We use GPAW with r2SCAN+D3(BJ) to calculate the Fermi velocity, formation energy and density of states near the Fermi level of 8 crystals with the zinc-blende structure. The table shows the results. The formula of each crystal fixes its mean atomic mass, so this column is not a result of the calculations.

| crystal | mean Fermi velocity (×10⁵ m/s) | formation energy (eV/atom) | DOS within 0.2 eV of the Fermi level (states/eV per atom) | mean atomic mass (u) |
|---|---|---|---|---|
| CuS | 5.1 | -0.3067 | 0.788 | 47.80 |
| AsS | 7.3 | 0.5558 | 0.601 | 53.49 |
| CuSe | 5.5 | -0.1507 | 0.773 | 71.26 |
| GaSe | 4.2 | -0.1968 | 0.745 | 74.35 |
| GaTe | 4.3 | -0.0053 | 0.863 | 98.66 |
| HgF | 6.5 | -0.9127 | 0.377 | 109.79 |
| HgI | 3.6 | -0.0966 | 0.820 | 163.75 |
| BiI | 3.6 | 0.5283 | 1.253 | 167.94 |

As a rule, the table shows a lower density of states near the Fermi level for crystals whose Fermi velocity is higher. The trend breaks for CuS and GaSe. Although the Fermi velocity of CuS is higher (5.1 ×10⁵ m/s, compared with 4.2 ×10⁵ m/s for GaSe), the density of states near the Fermi level of CuS is higher (0.788 states/eV per atom, compared with 0.745 states/eV per atom).